Selected crystals of space group P4/mmm that contain hydrogen: calculated volume per atom and density

The table lists the volume per atom and density of 11 crystals of space group P4/mmm that contain hydrogen, calculated with PBE in the unnamed plane-wave code. Mean atomic mass: computed from the formula, independent of the calculations.

```
crystal  volume per atom (Å³)  density (g/cm³)  mean atomic mass (u)
CuH3                     5.32              5.2                  16.6
MoH6                     6.40              3.8                  14.6
MgZrH5                   7.78              3.7                  17.2
HfH5                     8.10              6.3                  30.6
NaCuH4                   8.37              3.0                  15.1
ZnH2                     9.02              4.1                  22.5
CdH2                    12.37              5.1                  38.1
HgH2                    15.50              7.2                  67.5
LiH                     15.78              0.4                   4.0
KSiH                    17.77              2.1                  22.7
LaH                     21.47              5.4                  70.0
```

The table shows a broad positive relation between density and mean atomic mass: a higher density usually accompanies a higher mean atomic mass. Counter to this, CuH3 combines a higher density than KSiH (5.2 g/cm³ against 2.1 g/cm³) with a lower mean atomic mass (16.6 u against 22.7 u). The atoms of KSiH take up more room than those of CuH3, at 17.77 Å³ against 5.32 Å³ per atom. For this reason KSiH is the less dense of the two, even though its atoms are heavier. Extremes of density: maximum 7.2 g/cm³ (HgH2), minimum 0.4 g/cm³ (LiH).